Table of band gaps for crystals of three elements

Calculated values only: band gaps of 19 crystals of three elements, obtained with VASP 6.6.1 at the G0W0@PBE level. All calculations start from structures relaxed with PBEsol. The column for mean atomic mass is taken from the formula of each crystal.

| crystal | structure | band gap (eV) | mean atomic mass (u) |
|---|---|---|---|
| VFeSb | half-Heusler | 0.5 | 76.2 |
| Pb3SeS2 | P-3m1 | 0.6 | 127.4 |
| Ga3InN4 | P-4m2 | 1.6 | 47.5 |
| Ga2InP3 | P3m1 | 1.7 | 57.9 |
| KCoO2 | R-3m | 1.8 | 32.5 |
| NbBiO4 | Cmmm | 2.1 | 61.0 |
| RbAuSe | Cmcm | 2.9 | 120.5 |
| Sc3GaN4 | P-43m | 3.0 | 32.6 |
| CdTiO3 | R3c | 3.7 | 41.7 |
| TaAlO4 | I-4m2 | 4.0 | 45.3 |
| Cs2SnCl6 | Fm-3m | 5.1 | 66.4 |
| ScGaO3 | R32 | 5.7 | 32.5 |
| LiNbO3 | R-3 | 5.7 | 29.6 |
| Li3ICl2 | I4/mmm | 6.7 | 36.4 |
| NaBiF6 | Fm-3m | 7.0 | 43.2 |
| TiGeO4 | F-43m | 7.0 | 30.7 |
| AlAsO4 | I-4 | 7.7 | 27.7 |
| Li4BrCl3 | C2/m | 8.1 | 26.8 |
| CsNbF6 | R-3 | 9.6 | 42.5 |

Between VFeSb (0.5 eV) and CsNbF6 (9.6 eV) lies the whole spread of band gap in this table. In general, the mean atomic mass falls as the band gap rises, with a few departures. Compare CsNbF6 with LiNbO3. The band gap of CsNbF6 is 9.6 eV, that of LiNbO3 5.7 eV, and yet the mean atomic mass of CsNbF6 (42.5 u) is higher than that of LiNbO3 (29.6 u). Compare Cs2SnCl6 with KCoO2 as well. The band gap of Cs2SnCl6 is larger (5.1 eV vs 1.8 eV), while the mean atomic mass of Cs2SnCl6 is higher (66.4 u vs 32.5 u). Averaged over the 3 crystals that contain lithium, the band gap is 6.8 eV, against 4.0 eV for the rest.